Shear modulus, bulk modulus, lattice parameter a and density computed for crystals of space group Pm-3

For 10 crystals of space group Pm-3, the shear modulus, bulk modulus, lattice parameter a and density were calculated with PET-MAD-S 1.6 in UPET and collected in the table below.

\begin{tabular}{lrrrr}
\hline
crystal & shear modulus (GPa) & bulk modulus (GPa) & a (Å) & density (g/cm³) \\
\hline
MgNb6In & 20.4 & 133 & 5.31 & 7.71 \\
Nb6AlAs & 64.4 & 136 & 5.17 & 7.93 \\
Nb6BiSb & 81.5 & 148 & 5.32 & 9.77 \\
Nb6AuIr & 37.8 & 167 & 5.19 & 11.27 \\
AlGaMo6 & 119.2 & 183 & 4.95 & 9.21 \\
AlMo6Ge & 124.8 & 188 & 4.95 & 9.27 \\
AlMo6Sn & 117.6 & 192 & 5.03 & 9.42 \\
PtIrMo6 & 74.7 & 211 & 4.98 & 12.97 \\
IrMo7 & 98.8 & 215 & 4.99 & 11.54 \\
IrW7 & 123.4 & 257 & 5.02 & 19.38 \\
\hline
\end{tabular}

The crystals with the higher density generally also had the higher bulk modulus. Not every crystal followed this tendency. Nb6BiSb, with a density of 9.77 g/cm³, had a higher density than AlGaMo6 (9.21 g/cm³), yet its bulk modulus of 148 GPa was lower than the 183 GPa of AlGaMo6.

The density ranged from 7.71 g/cm³ for MgNb6In to 19.38 g/cm³ for IrW7. Averaged over the 4 crystals that contain iridium, the density was 13.79 g/cm³, and over the rest 8.88 g/cm³.